# Computed values of band gaps for crystals that contain lead

The table lists the band gaps of 10 crystals that contain lead, as calculated with PW91 in PySCF 2.15.1. Prior to the calculations, each crystal structure had been relaxed with PBEsol. The mean atomic mass is not a result of the calculations, but follows directly from the formula.

| crystal | structure | mean atomic mass (u) | band gap (eV) |
|---|---|---|---|
| PbI2 | rutile | 153.7 | 1.90 |
| PbBr2 | rutile | 122.3 | 2.58 |
| PbS | rock salt | 119.6 | 0.33 |
| CdPbSe2 | R-3m | 119.4 | 0.28 |
| PbCl2 | rutile | 92.7 | 2.98 |
| ZrHfPb2O6 | P4/mmm | 78.0 | 2.34 |
| RuPbO3 | cubic perovskite | 71.3 | 0.00 |
| BaSn2PbO6 | P4/mmm | 67.8 | 0.96 |
| BaZr2PbO6 | Pmm2 | 62.3 | 3.35 |
| Si5Pb | P3m1 | 57.9 | 0.00 |

For PbCl2 2.98 eV, PbBr2 2.58 eV, PbI2 1.90 eV, where one element is replaced by the next one down its group, the band gap decreases at each step. The mean atomic mass and the band gap show no clear relation in this table.